**Band gap, density and volume per atom of crystals of four elements**

In the table below, 13 crystals of four elements are listed together with their band gap, density and volume per atom, which were calculated with PBE+D3(BJ) using CP2K 2026.2. It should be noted that the mean atomic mass is taken from the formula rather than from the calculations.

```
crystal      structure  mean atomic mass (u)  band gap (eV)  density (g/cm³)  volume per atom (Å³)
SnPbTeO2          I4mm                    97          0.000              8.1                19.939
Lu2AlGaO6         C2/m                    54          3.337              8.1                11.129
CdHgTeSe          Pmm2                   130          0.000              6.7                32.270
Ba2SrPbO        P4/mmm                   117          0.000              6.1                31.891
Al2GaIn2As5        R3m                    73          0.161              4.8                25.135
Al2GaInP4          R3m                    45          1.283              3.5                21.575
RbSrIBr2        P4/mmm                    92          3.736              3.4                44.639
In2CuAsS2        I-4m2                    72          0.000              5.1                23.581
AlPTe2S2            C2                    63          0.392              3.6                28.853
Cs2KTeH         P4/mmm                    87          1.581              3.8                37.752
AlIn4Sb3As2         Cm                   100          0.000              5.3                31.363
SrSnNCl            R3m                    64          1.559              4.7                22.650
Si2Ge3SnN8          Pm                    36          2.226              4.8                12.348
```

Of the crystals listed, RbSrIBr2 has the largest volume per atom, at 44.639 Å³, and Lu2AlGaO6 the smallest, at 11.129 Å³. For most entries, a higher mean atomic mass is accompanied by a larger volume per atom. SnPbTeO2 and AlPTe2S2 run against this tendency. Although SnPbTeO2 has the higher mean atomic mass (97 u, compared with 63 u for AlPTe2S2), its volume per atom of 19.939 Å³ is smaller than the 28.853 Å³ of AlPTe2S2. A mean volume per atom of 18.312 Å³ is found for the 3 crystals that contain tin, compared with 28.819 Å³ for the rest.